Density, minimum direct gap and volume per atom of crystals that contain aluminium

Calculated values of the density, minimum direct gap and volume per atom follow for 16 crystals that contain aluminium. The method is LDA, and the program is CP2K. The column of mean atomic mass is derived from the formula and is not a result of the calculations.

<table>
<tr><th>crystal</th><th>density (g/cm³)</th><th>minimum direct gap (eV)</th><th>mean atomic mass (u)</th><th>volume per atom (Å³)</th></tr>
<tr><td>LaAl2BiO6 (R32)</td><td>7.832</td><td>2.56</td><td>49.78</td><td>10.6</td></tr>
<tr><td>ScAl2N3 (P-3m1)</td><td>3.646</td><td>2.43</td><td>23.49</td><td>10.7</td></tr>
<tr><td>Al2SeS (P-3m1)</td><td>3.063</td><td>2.25</td><td>41.25</td><td>22.4</td></tr>
<tr><td>AlGa4N5 (I-4m2)</td><td>5.671</td><td>2.23</td><td>37.59</td><td>11.0</td></tr>
<tr><td>MgAl2Se2S2 (R-3m)</td><td>3.261</td><td>2.13</td><td>42.90</td><td>21.8</td></tr>
<tr><td>AlSe (P6_3mc)</td><td>3.656</td><td>2.02</td><td>52.98</td><td>24.1</td></tr>
<tr><td>Ga3AlN4 (R-3m)</td><td>6.754</td><td>1.44</td><td>36.52</td><td>9.0</td></tr>
<tr><td>Al2B4P3N3 (Amm2)</td><td>2.419</td><td>1.23</td><td>19.35</td><td>13.3</td></tr>
<tr><td>Sc2Al2GaAs5 (Imm2)</td><td>4.067</td><td>1.00</td><td>58.82</td><td>24.0</td></tr>
<tr><td>Y2AlInN4 (P-4m2)</td><td>5.452</td><td>0.97</td><td>46.96</td><td>14.3</td></tr>
<tr><td>AlGa2BAs4 (Cm)</td><td>5.006</td><td>0.65</td><td>59.62</td><td>19.8</td></tr>
<tr><td>AlGaCu2Se4 (I-4)</td><td>5.338</td><td>0.51</td><td>67.46</td><td>21.0</td></tr>
<tr><td>AlIn3As2P2 (Cm)</td><td>4.882</td><td>0.49</td><td>72.90</td><td>24.8</td></tr>
<tr><td>Al2GaInSb4 (Cm)</td><td>5.108</td><td>0.47</td><td>90.69</td><td>29.5</td></tr>
<tr><td>Al7InP4N4 (Cm)</td><td>3.356</td><td>0.38</td><td>30.23</td><td>15.0</td></tr>
<tr><td>AlInSbP (R3m)</td><td>4.630</td><td>0.18</td><td>73.63</td><td>26.4</td></tr>
</table>

The volume per atom ranges from 9.0 Å³ for Ga3AlN4 to 29.5 Å³ for Al2GaInSb4. A larger volume per atom generally goes with a higher mean atomic mass. An exception: Al7InP4N4, with a larger volume per atom than LaAl2BiO6 (15.0 Å³ against 10.6 Å³), has a mean atomic mass of 30.23 u, which is lower than the 49.78 u of LaAl2BiO6. Averaged over the 6 crystals that contain nitrogen, the volume per atom is 12.2 Å³. Averaged over the others, it is 22.4 Å³.

Whether every crystal listed here can be made is not determined by these calculations, and some are known only as calculated structures.